## Calculated mean nearest-neighbour distance and minimum direct gap for crystals of space group P-3m1

Using VASP at the r2SCAN+D3(BJ) level, we computed the mean nearest-neighbour distance and minimum direct gap of 12 crystals of space group P-3m1. The table collects these results.

```json
[
  {"crystal": "Bi2Sb4Te9", "mean nearest-neighbour distance (Å)": 3.05, "minimum direct gap (eV)": 0.4},
  {"crystal": "Zr3Se4S2", "mean nearest-neighbour distance (Å)": 2.65, "minimum direct gap (eV)": 1.0},
  {"crystal": "GeSnSe4", "mean nearest-neighbour distance (Å)": 2.64, "minimum direct gap (eV)": 0.7},
  {"crystal": "GaInTeSe", "mean nearest-neighbour distance (Å)": 2.62, "minimum direct gap (eV)": 0.4},
  {"crystal": "In4SeS3", "mean nearest-neighbour distance (Å)": 2.55, "minimum direct gap (eV)": 1.2},
  {"crystal": "ZnHgSe2", "mean nearest-neighbour distance (Å)": 2.55, "minimum direct gap (eV)": 0.7},
  {"crystal": "ZrHf2S6", "mean nearest-neighbour distance (Å)": 2.54, "minimum direct gap (eV)": 1.9},
  {"crystal": "Ga2TeSe", "mean nearest-neighbour distance (Å)": 2.50, "minimum direct gap (eV)": 0.9},
  {"crystal": "Mg2Al2Se5", "mean nearest-neighbour distance (Å)": 2.45, "minimum direct gap (eV)": 1.9},
  {"crystal": "Mg2Al2Te2S3", "mean nearest-neighbour distance (Å)": 2.42, "minimum direct gap (eV)": 3.2},
  {"crystal": "WMoS4", "mean nearest-neighbour distance (Å)": 2.40, "minimum direct gap (eV)": 1.6},
  {"crystal": "CaH2O2", "mean nearest-neighbour distance (Å)": 1.24, "minimum direct gap (eV)": 5.0}
]
```

The mean nearest-neighbour distance is largest for Bi2Sb4Te9, at 3.05 Å, and smallest for CaH2O2, at 1.24 Å. Compare the mean nearest-neighbour distance with the minimum direct gap: where the first is larger, the second is usually smaller. A counterexample is found in Zr3Se4S2 and ZnHgSe2: 2.65 Å against 2.55 Å in mean nearest-neighbour distance, so Zr3Se4S2 has the larger mean nearest-neighbour distance, but 1.0 eV against 0.7 eV in minimum direct gap, so its minimum direct gap is larger.